The minimum direct gaps of crystals that contain calcium

Calculations with LDA (VWN) in FLEUR have given us the minimum direct gaps of 13 crystals that contain calcium, which are set out in the table below. We took the crystal structures as relaxed earlier with r2SCAN. The column for mean atomic mass is derived from the formulas alone and required no calculation.

```json
[
  {"crystal": "CaCu2SiSeS3", "structure": "Cm", "mean atomic mass (u)": 46.30, "minimum direct gap (eV)": 1.6},
  {"crystal": "Ca4As2O", "structure": "I4/mmm", "mean atomic mass (u)": 46.59, "minimum direct gap (eV)": 1.3},
  {"crystal": "CaCdO2", "structure": "P4/mmm", "mean atomic mass (u)": 46.12, "minimum direct gap (eV)": 1.1},
  {"crystal": "CaCo2S4", "structure": "spinel", "mean atomic mass (u)": 40.88, "minimum direct gap (eV)": 0.7},
  {"crystal": "Ca2ZrSnO6", "structure": "Fm-3m", "mean atomic mass (u)": 38.61, "minimum direct gap (eV)": 3.7},
  {"crystal": "CaCo2O4", "structure": "spinel", "mean atomic mass (u)": 31.71, "minimum direct gap (eV)": 0.9},
  {"crystal": "CaMgO2", "structure": "Pmmn", "mean atomic mass (u)": 24.10, "minimum direct gap (eV)": 4.2},
  {"crystal": "SrCaZr2O6", "structure": "P4/mmm", "mean atomic mass (u)": 40.61, "minimum direct gap (eV)": 3.3},
  {"crystal": "CaCo2Se4", "structure": "spinel", "mean atomic mass (u)": 67.69, "minimum direct gap (eV)": 0.5},
  {"crystal": "SrCaSn2O6", "structure": "P4/mmm", "mean atomic mass (u)": 46.11, "minimum direct gap (eV)": 1.5},
  {"crystal": "Ca4P2O", "structure": "I4/mmm", "mean atomic mass (u)": 34.04, "minimum direct gap (eV)": 1.4},
  {"crystal": "CaHfAl2O6", "structure": "P4/mmm", "mean atomic mass (u)": 36.85, "minimum direct gap (eV)": 2.8},
  {"crystal": "Ca2C", "structure": "antifluorite", "mean atomic mass (u)": 30.72, "minimum direct gap (eV)": 0.2}
]
```

- The minimum direct gap ranges from 0.2 eV for Ca2C up to 4.2 eV for CaMgO2.
- Within this set, the minimum direct gap does not follow the mean atomic mass in any recognisable way.
- On average, the minimum direct gap is 2.2 eV among the 9 crystals that contain oxygen, compared with 0.8 eV among the rest of the table.
- The minimum direct gap of CaCo2S4 and of SrCaZr2O6 differs clearly (0.7 eV and 3.3 eV) even though their mean atomic mass is nearly identical (40.88 u and 40.61 u).
- Along CaCo2O4 0.9 eV, CaCo2S4 0.7 eV, CaCo2Se4 0.5 eV, where only one element is replaced by the next one down its group, each step brings a drop in the minimum direct gap.